## Computed formation energy, volume per atom and density for crystals that contain palladium

Here are the formation energy, volume per atom and density of 9 crystals that contain palladium. None of these values is taken from experiment: each comes from my own PET-OMAD-S calculation in UPET.

```
crystal    structure  formation energy (eV/atom)  volume per atom (Å³)  density (g/cm³)
PdSn4           Ccce                      -0.294                23.474              8.2
ZrPdSi2       Pmn2_1                      -0.744                15.390              6.8
Y2InPdGe4     P4/mmm                      -0.572                19.338              7.4
AgAu3Pd2        C2/m                      -0.067                16.013             15.8
LaPdPb2       P4/mmm                      -0.449                25.229             10.9
TaPdGe        P4/nmm                      -0.289                16.425             12.1
LiTiPd2      Heusler                      -0.536                14.051              7.9
PdIr            R-3m                       0.027                14.270             17.4
InCuAgPd        P3m1                       0.005                16.162             10.1
```

Crystals with a higher formation energy mostly have a higher density as well. Not every pair follows this. For InCuAgPd the formation energy is 0.005 eV/atom and for TaPdGe it is -0.289 eV/atom, so InCuAgPd has the higher formation energy, yet the density of InCuAgPd, 10.1 g/cm³, is lower than that of TaPdGe, 12.1 g/cm³. In this table PdIr has the highest density, 17.4 g/cm³, and ZrPdSi2 the lowest, 6.8 g/cm³.